Computed effective electron mass and band gap for crystals of space group P-3m1

Calculations with LDA, run in SIESTA, supply the effective electron mass and band gap of the 12 crystals of space group P-3m1 in the table. The crystal structures rest on a relaxation with PBE, carried out before the present calculations. The mean atomic mass in the table follows from the formula and not from the calculations.

<table>
<tr><th>crystal</th><th>electron mass (mₑ)</th><th>band gap (eV)</th><th>mean atomic mass (u)</th></tr>
<tr><td>Zn2NiO3</td><td>0.229</td><td>0.40</td><td>39.57</td></tr>
<tr><td>CsAu3S2</td><td>0.381</td><td>2.40</td><td>131.32</td></tr>
<tr><td>NaLiAg2Te2</td><td>0.061</td><td>0.42</td><td>83.48</td></tr>
<tr><td>NaLiCu2Te2</td><td>0.095</td><td>0.74</td><td>68.70</td></tr>
<tr><td>ScAl3O6</td><td>1.868</td><td>3.93</td><td>22.19</td></tr>
<tr><td>HgSnPb4Se6</td><td>0.128</td><td>0.32</td><td>135.16</td></tr>
<tr><td>BaSrMg4Bi4</td><td>0.029</td><td>0.36</td><td>115.81</td></tr>
<tr><td>HgSnPb4S6</td><td>0.160</td><td>0.37</td><td>111.70</td></tr>
<tr><td>ScInN2</td><td>0.335</td><td>0.58</td><td>46.95</td></tr>
<tr><td>Al2InN3</td><td>0.351</td><td>2.10</td><td>35.13</td></tr>
<tr><td>CsLi3S2</td><td>0.397</td><td>2.47</td><td>36.31</td></tr>
<tr><td>Rb2Al2Bi2O7</td><td>0.743</td><td>3.03</td><td>58.07</td></tr>
</table>

Crystals with a larger band gap tend to have a larger effective electron mass as well. NaLiCu2Te2 and Zn2NiO3 run against this trend: NaLiCu2Te2 has the larger band gap (0.74 eV against 0.40 eV), yet its effective electron mass is smaller, 0.095 mₑ against 0.229 mₑ. Another pair runs against the tendency. Although NaLiAg2Te2 shows the larger band gap (0.42 eV, compared with 0.32 eV for HgSnPb4Se6), its effective electron mass of 0.061 mₑ is smaller than that of HgSnPb4Se6 (0.128 mₑ).

Measured band gaps are usually larger than those that LDA gives. Calculations of this kind do not show whether all of these crystals can be made, and some of them exist only on paper.